Mean nearest-neighbour distance and effective hole mass in crystals that contain carbon

Calculations with r2SCAN in the unnamed plane-wave code provide the mean nearest-neighbour distance and effective hole mass of the 9 crystals that contain carbon compiled below. Mean atomic masses were determined from the formulas and are not computed results.

| crystal | mean nearest-neighbour distance (Å) | mean atomic mass (u) | hole mass (mₑ) |
|---|---|---|---|
| SnH5CI3N2 (Amm2) | 1.699 | 45.4 | 0.131 |
| SnC (P6_3mc) | 2.185 | 65.4 | 0.221 |
| Sr6SeCN2 (P4/mmm) | 2.701 | 64.5 | 0.234 |
| TiC (P6_3mc) | 2.030 | 29.9 | 0.278 |
| MgBeC (half-Heusler) | 2.132 | 15.1 | 0.406 |
| ZrSi3C4 (P3m1) | 1.925 | 27.9 | 0.464 |
| SrB2C2 (I4/mcm) | 1.808 | 26.7 | 0.513 |
| MgSn3C4N8 (R-3m) | 1.529 | 33.8 | 0.543 |
| TiSiC2 (P6_3mc) | 1.915 | 25.0 | 0.690 |

Crystals with a higher mean atomic mass tend to have a smaller effective hole mass. MgSn3C4N8 and MgBeC depart from this tendency. MgSn3C4N8 has the higher mean atomic mass (33.8 u against 15.1 u), yet its effective hole mass (0.543 mₑ) is larger than that of MgBeC (0.406 mₑ).